## Crystals that contain tin: density, volume per atom and formation energy

The following table gives the density, volume per atom and formation energy of 10 crystals that contain tin. The values are results of SevenNet-l3i5 calculations carried out in SevenNet 0.13.0. Unlike the other quantities, the mean atomic mass requires no calculation beyond the formula.

| crystal | density (g/cm³) | mean atomic mass (u) | volume per atom (Å³) | formation energy (eV/atom) |
|---|---|---|---|---|
| SnSiO4 (Pmma) | 2.580 | 35 | 22.612 | -1.95 |
| TiSn3O8 (P3m1) | 2.585 | 44 | 28.481 | -1.68 |
| TiSnC2 (R-3m) | 6.740 | 48 | 11.739 | 0.35 |
| BaSrZrSnO6 (F-43m) | 6.008 | 53 | 14.674 | -2.72 |
| LaNbSn2O6 (Fm-3m) | 5.769 | 57 | 16.269 | -1.95 |
| K2Sn2CS (P3m1) | 3.872 | 60 | 25.708 | 0.03 |
| Co2NiSn (P4/mmm) | 9.382 | 74 | 13.066 | -0.02 |
| Sn5SeS4 (C2/m) | 5.217 | 80 | 25.486 | -0.41 |
| Sn4SeS3 (C2/m) | 5.266 | 81 | 25.619 | -0.41 |
| Cu9Ag3Sn4 (Pm) | 9.045 | 86 | 15.724 | 0.03 |

Of the crystals in the table, TiSn3O8 has the largest volume per atom, at 28.481 Å³, and TiSnC2 the smallest, at 11.739 Å³. The density and the volume per atom broadly run against each other: crystals whose density is higher mostly have a smaller volume per atom. K2Sn2CS and SnSiO4 do not fit the pattern. With 3.872 g/cm³, K2Sn2CS has a higher density than SnSiO4 with 2.580 g/cm³, yet the volume per atom of K2Sn2CS (25.708 Å³) is larger than that of SnSiO4 (22.612 Å³). Because the atoms of K2Sn2CS are heavier on average than those of SnSiO4, at 60 u compared with 35 u, K2Sn2CS is the denser of the two in spite of its larger volume per atom. Averaged over the 3 crystals that contain sulfur, the volume per atom is 25.604 Å³, against 17.509 Å³ for the others.